The table we put together listed the distance to the site's neighbours and change in volume per atom of 12 point defects in crystals that contain oxygen, all calculated with PET-OMat-S in UPET.

| crystal | crystal structure | defect | mean distance to neighbours (Å) | change in volume (%) |
|---|---|---|---|---|
| Rh2O3 | R-3c | 4.17% N | 2.0011 | −0.162 |
| ZrO2 | Ccce | 12.5% F, +1.5% biaxial strain in the (110) plane | 2.2491 | 0.617 |
| BiFeO3 | R3c | Te-doped, cell of 30 atoms | 2.2529 | 1.170 |
| LuYTa2O8 | C2 | 6.25% N | 1.9803 | 0.556 |
| Si3GeO8 | C2/m | 12.5% F | 1.9883 | 7.748 |
| HfTiO4 | P-42_1m | Pd-doped, cell of 24 atoms | 2.0341 | −1.593 |
| MgZn3O4 | Pm | 6.25% N | 1.9773 | 0.167 |
| NbVO5 | Pnma | Mo-doped, cell of 28 atoms | 1.7690 | 1.453 |
| Li2TiCoO4 | C2/m | 25% Ni | 2.1154 | 0.215 |
| HfO2 | P2_1/c | Zr-doped, cell of 24 atoms | 2.1692 | 0.383 |
| Ti2O3 | R-3c | 16.7% F | 2.2838 | 1.630 |
| BaO2 | I4/mmm | K-doped, cell of 24 atoms | 2.8706 | 0.306 |

Put side by side, distance to the site's neighbours and change in volume per atom showed no clear relation for these crystals. Of all the crystals, K-doped BaO2 had the largest distance to the site's neighbours, 2.8706 Å, and Mo-doped NbVO5 had the smallest distance to the site's neighbours, 1.7690 Å. Rh2O3 with 4.17% N had a distance to the site's neighbours of 2.0011 Å and Si3GeO8 with 12.5% F one of 1.9883 Å, nearly equal, yet the change in volume per atom of Rh2O3 with 4.17% N was −0.162 % and that of Si3GeO8 with 12.5% F was 7.748 %.